## Crystals that contain boron: formation energy and volume per atom

This table holds the formation energy and volume per atom of 13 crystals that contain boron. The numbers come from PET-OMat-S+D3(BJ) calculations run in UPET 0.3.1. The column with mean atomic mass is not a result of the calculations. It follows directly from the formula.

| crystal | formation energy (eV/atom) | volume per atom (Å³) | mean atomic mass (u) |
|---|---|---|---|
| Al3BN4 (Cmc2_1) | -1.319 | 9.1 | 18.5 |
| AlB2N3 (R3) | -1.117 | 7.4 | 15.1 |
| AlGaB2N4 (Cm) | -0.870 | 8.3 | 21.8 |
| MgB2Br8 (P-3m1) | -0.807 | 30.1 | 62.3 |
| MgB2Cl8 (P-3m1) | -1.272 | 24.5 | 30.0 |
| B4PN3 (P-6m2) | -0.288 | 10.8 | 14.5 |
| B3Sb2P (Cmc2_1) | 0.132 | 15.4 | 51.2 |
| AlBAs2 (P3m1) | 0.018 | 18.1 | 46.9 |
| Y2Al3B3N8 (Pm) | -1.038 | 10.2 | 25.2 |
| B4C3 (R-3m) | 0.242 | 6.2 | 11.3 |
| B4AsN3 (P-6m2) | 0.204 | 11.7 | 20.0 |
| AlGa2BAs4 (Pm) | -0.130 | 20.4 | 59.6 |
| AlBP2 (P3m1) | -0.227 | 15.6 | 24.9 |

- As a rule, a higher mean atomic mass comes with a larger volume per atom. There may be exceptions.
- Not all crystals follow it. AlGaB2N4 has a higher mean atomic mass than B4PN3, 21.8 u versus 14.5 u. Its volume per atom, however, is smaller: 8.3 Å³ versus 10.8 Å³.
- Likewise, B3Sb2P does not follow the trend when set against MgB2Cl8. Its mean atomic mass is higher (51.2 u versus 30.0 u). But its volume per atom is smaller (15.4 Å³ versus 24.5 Å³).
- Of the crystals listed, 6 contain nitrogen. Their volume per atom averages 9.6 Å³, against 18.6 Å³ for the others.
- B4C3 has the smallest volume per atom of all entries. MgB2Br8 has the largest volume per atom.

Whether all of these crystals can be made is not clear from these calculations. Some of them exist only on paper.